# Volume per atom and lattice parameter b of crystals of space group Pnnm

Each row is one of 9 crystals of space group Pnnm, and the columns give its volume per atom and lattice parameter b as calculated with RPBE using VASP.

| crystal | volume per atom (Å³) | b (Å) |
|---|---|---|
| CuAgSn2 | 22.397 | 7.45 |
| CuPdSn2 | 20.538 | 7.19 |
| CoCuSn2 | 18.512 | 7.18 |
| NiCuSn2 | 18.798 | 7.09 |
| RuSb2 | 22.193 | 6.78 |
| RuAs2 | 17.463 | 6.28 |
| PtAs2 | 19.554 | 6.11 |
| RuP2 | 14.878 | 5.94 |
| CoAs2 | 16.009 | 5.94 |

Start with the extremes: the volume per atom is largest for CuAgSn2, at 22.397 Å³, and smallest for RuP2, at 14.878 Å³. There is a clear tendency in the table. Crystals whose lattice parameter b is larger usually have a volume per atom that is larger. Not every pair follows this. For CoCuSn2 and RuSb2 the lattice parameter b is 7.18 Å and 6.78 Å, and the volume per atom is 18.512 Å³ and 22.193 Å³, so CoCuSn2 has the larger lattice parameter b but the smaller volume per atom.